Crystals that contain lutetium: bulk modulus and density

For 6 crystals that contain lutetium, the bulk modulus and density were calculated at the SevenNet-0 level using SevenNet 0.13.0. The results are collected in the following table.

| crystal | structure | bulk modulus (GPa) | density (g/cm³) |
|---|---|---|---|
| LuYSc2O6 | P-6m2 | 155 | 5.507 |
| LuScTaNbO8 | P2 | 152 | 6.950 |
| LuNbO4 | Cmmm | 172 | 6.993 |
| Lu5Sc3Te | P-62m | 57 | 7.786 |
| LuAg2RuO4 | C2/m | 125 | 7.977 |
| Lu3PbS4 | Pm-3m | 71 | 8.296 |

Reading down the bulk modulus column, the highest value is that of LuNbO4, 172 GPa, and the lowest value is that of Lu5Sc3Te, 57 GPa. A higher density mostly goes with a lower bulk modulus in this table. The trend does not hold for every pair. LuNbO4 has the higher density (6.993 g/cm³ against 5.507 g/cm³), yet its bulk modulus is higher than that of LuYSc2O6 (172 GPa against 155 GPa).